### Table of mean nearest-neighbour distance, density and formation energy, crystals that contain niobium

The table lists mean nearest-neighbour distance, density and formation energy for 9 crystals that contain niobium, calculated with PBEsol in GPAW 26.7.0. The mean atomic mass column comes from the chemical formula, not from the calculations.

| crystal | mean nearest-neighbour distance (Å) | density (g/cm³) | formation energy (eV/atom) | mean atomic mass (u) |
|---|---|---|---|---|
| Ti2NbAl12Mo (Pmmm) | 2.6839 | 4.105 | -0.39 | 38.02 |
| Hf3Nb3Al6C10 (P-3m1) | 2.1019 | 7.235 | -0.46 | 49.83 |
| Zr2NbN3 (P-3m1) | 2.2328 | 7.797 | -1.71 | 52.90 |
| Nb4BCO2 (P-3m1) | 2.2023 | 7.754 | -1.25 | 53.31 |
| KBaHfNbO6 (F-43m) | 2.1800 | 6.646 | -3.02 | 54.38 |
| NbCo6Ge6 (P6/mmm) | 2.4262 | 8.955 | -0.33 | 67.87 |
| NbCo6W (P-6m2) | 2.4602 | 11.515 | -0.19 | 78.79 |
| TaNb3As2P2 (Cm) | 2.5360 | 8.540 | -0.90 | 83.93 |
| Nb3In (Pm-3n) | 2.7045 | 9.011 | -0.02 | 98.38 |

The table shows a tendency for formation energy to follow mean nearest-neighbour distance. Crystals with a larger mean nearest-neighbour distance mostly have a higher formation energy. Compare Zr2NbN3 and Hf3Nb3Al6C10: mean nearest-neighbour distance is 2.2328 Å and 2.1019 Å, formation energy is -1.71 eV/atom and -0.46 eV/atom. So Zr2NbN3 has the larger mean nearest-neighbour distance but the lower formation energy. The same break in the trend shows for Ti2NbAl12Mo and NbCo6W. The mean nearest-neighbour distance of Ti2NbAl12Mo is larger, 2.6839 Å against 2.4602 Å, while its formation energy (-0.39 eV/atom) is lower than that of NbCo6W (-0.19 eV/atom). With mean nearest-neighbour distance of 2.2023 Å and 2.1800 Å, Nb4BCO2 and KBaHfNbO6 are near twins in that respect. In formation energy they differ: -1.25 eV/atom and -3.02 eV/atom. Nb3In has the largest mean nearest-neighbour distance, 2.7045 Å. Hf3Nb3Al6C10 has the smallest, 2.1019 Å.